## Data brief on films that contain tin: electron affinity and ionisation energy

I ran LDA calculations in Quantum ESPRESSO 7.5 on 6 films that contain tin, and the table below collects their electron affinity and ionisation energy. Structures had been relaxed with r2SCAN prior to these runs.

```
crystal          crystal structure             film  electron affinity (eV)  ionisation energy (eV)
SnC(110)               zinc blende  8.9 Å, H-capped                     2.9                    4.67
Si3Sn(11-20)                  P3m1  8.0 Å, H-capped                     3.5                    4.88
SiSn(11-20)               wurtzite  8.5 Å, H-capped                     3.5                    4.89
GeSnTeSe(11-20)                R3m           10.5 Å                     4.4                    4.94
SnSiO4(010)               P2_12_12            9.8 Å                     5.5                    7.39
SnO2(001)                    Fd-3m            8.9 Å                     5.5                    6.66
```

Where the electron affinity is larger, the ionisation energy is usually higher too.